This table holds calculated maximum shift of a host atom, defect formation energy and density of states near the Fermi level for 10 point defects in crystals that contain selenium. The calculations were done in the unnamed code at the PBEsol level.

```
crystal    crystal structure                                                                                      defect  max. shift of a host atom (Å)  defect formation energy (eV)  DOS within 0.4 eV of the Fermi level (states/eV per atom)
Y4TeSe2                 R-3m                                                                Se vacancy, cell of 27 atoms                           0.15                           4.3                                                      0.684
ThSbSe                P4/nmm                                                                Se vacancy, cell of 23 atoms                           0.09                           4.3                                                      0.646
TaNb3Se8                P2/m                                                  Se vacancy (site 2 of 4), cell of 23 atoms                           0.33                           3.0                                                      0.645
ZrHfTaSe6                  –                                 Se vacancy (next to 2 Hf and 1 Ta), sheet, cell of 26 atoms                           0.41                           3.0                                                      0.434
MnCdSeS                  R3m                                                                Se vacancy, cell of 31 atoms                           0.52                           2.3                                                      0.238
NiSbSe                 P2_13                                                         Se-on-Ni antisite, cell of 24 atoms                           0.24                           1.9                                                      0.443
Mo4Te6SeS                  –                                           Te vacancy (site 3 of 6), sheet, cell of 23 atoms                           0.23                           1.7                                                      0.391
CuGeAsSe                 R3m                                                           Se interstitial, cell of 29 atoms                           1.22                           1.7                                                      0.312
ZnGaAgSe3                 Cm                                                         Se-on-Ag antisite, cell of 36 atoms                           0.46                           1.6                                                      0.099
ScSbTe2Se                R3m  Sb-on-Te antisite (next to 3 Sb), −1% biaxial strain in the (0001) plane, cell of 35 atoms                           0.16                           0.1                                                      0.114
```

In most cases, the crystals with a higher density of states near the Fermi level are also those with a higher defect formation energy. Compare the Te vacancy in Mo4Te6SeS with the Se vacancy in MnCdSeS. The density of states near the Fermi level of the Te vacancy in Mo4Te6SeS is higher (0.391 states/eV per atom against 0.238 states/eV per atom), while its defect formation energy is lower (1.7 eV against 2.3 eV), contrary to the tendency. Of the crystals in the table, the Se vacancy in Y4TeSe2 has the highest density of states near the Fermi level (0.684 states/eV per atom) and the Se-on-Ag antisite in ZnGaAgSe3 the lowest (0.099 states/eV per atom).

The defect energies refer to neutral defects, with atoms exchanged with the pure elements.